Table of formation energy and Poisson's ratio for crystals that contain chlorine

The following values of formation energy and Poisson's ratio were obtained from r2SCAN+D3(BJ) calculations in VASP 6.6.1 for 6 crystals that contain chlorine.

| crystal | formation energy (eV/atom) | Poisson's ratio |
|---|---|---|
| HgCl (I4/mmm) | -0.71 | 0.376 |
| BeCl2 (CdI2 type) | -1.39 | 0.323 |
| PCl3 (P6_3) | -0.84 | 0.298 |
| Mg3ICl5 (P31m) | -2.06 | 0.273 |
| La2GeCl2 (R-3m) | -2.00 | 0.263 |
| BeCl2 (Ibam) | -1.65 | 0.247 |

The Poisson's ratio ranges from 0.247 for BeCl2 (Ibam) to 0.376 for HgCl. Crystals with a higher Poisson's ratio tend to have a higher formation energy as well. An exception is found in Mg3ICl5 and BeCl2 (Ibam): although the Poisson's ratio of Mg3ICl5 is higher (0.273 against 0.247), its formation energy is lower than that of BeCl2 (Ibam) (-2.06 eV/atom against -1.65 eV/atom).